**Crystals that contain indium and their calculated Debye temperature, bulk modulus and c-axis thermal expansion coefficient at 300 K**

For 11 crystals that contain indium, the Debye temperature, bulk modulus and c-axis thermal expansion coefficient at 300 K given below were calculated at the PBEsol level using VASP.

| crystal | structure | elastic Debye temperature (K) | bulk modulus (GPa) | c-axis thermal expansion coefficient at 300 K (×10⁻⁶/K) |
|---|---|---|---|---|
| NaInSe2 | R-3m | 253.69 | 41.99 | 27.24 |
| Li3In2 | R-3m | 288.01 | 34.29 | 26.03 |
| Sc2InN3 | P-3m1 | 671.78 | 202.15 | 9.35 |
| InBSbN | R3m | 350.14 | 96.07 | 8.24 |
| ScInO3 | P6_3/mmc | 479.77 | 165.25 | 8.07 |
| InAs | wurtzite | 234.39 | 55.44 | 5.22 |
| In2SbAs | P3m1 | 206.50 | 47.76 | 4.47 |
| Ga2InP3 | P3m1 | 372.42 | 76.46 | 4.30 |
| AlInP2 | P3m1 | 369.80 | 75.59 | 3.36 |
| GaInO3 | P6_3/mmc | 498.22 | 186.05 | 2.49 |
| Al2InP2N | P3m1 | 441.48 | 96.09 | 2.35 |

The table shows a tendency for Debye temperature and bulk modulus to increase together: where the Debye temperature is higher, the bulk modulus is mostly higher. Li3In2 and InAs run against this tendency. The Debye temperature of Li3In2 is higher (288.01 K against 234.39 K), yet its bulk modulus is lower (34.29 GPa against 55.44 GPa). Among the crystals listed, Sc2InN3 has the highest bulk modulus (202.15 GPa) and Li3In2 the lowest (34.29 GPa).